### Data for crystals that contain mercury: mean nearest-neighbour distance and formation energy

This table holds calculated mean nearest-neighbour distance and formation energy for 11 crystals that contain mercury. I ran the calculations in VASP at the PBEsol level. The mean atomic mass is listed for reference and follows from the formula alone.

| crystal | structure | mean atomic mass (u) | mean nearest-neighbour distance (Å) | formation energy (eV/atom) |
|---|---|---|---|---|
| ZnCdHgTe3 | Imm2 | 126.86 | 2.729 | -0.295 |
| Mg2HgPt | P6_3/mmc | 111.07 | 2.698 | -0.418 |
| CdHgSeS | I-4m2 | 106.01 | 2.569 | -0.380 |
| Cs2HgGeBr6 | P4/mmm | 101.85 | 2.947 | -1.203 |
| ScHg2Se3F | P-6m2 | 100.29 | 2.647 | -1.062 |
| ZnHg3S4 | P6_3mc | 99.42 | 2.408 | -0.324 |
| LiAl2HgPd4 | R-3m | 85.90 | 2.563 | -0.650 |
| Na2HgSiTeSe3 | Cm | 79.90 | 2.512 | -0.568 |
| Hg2SiGeN4 | P3m1 | 69.74 | 1.897 | 0.329 |
| HgGe4S5 | I4/mmm | 65.14 | 2.566 | -0.234 |
| MgHgO2 | Pmn2_1 | 64.22 | 2.032 | -1.461 |

There is no clear tendency linking the formation energy with the mean nearest-neighbour distance among these crystals. The formation energy of Hg2SiGeN4, 0.329 eV/atom, is the highest in the table, and that of MgHgO2, -1.461 eV/atom, is the lowest.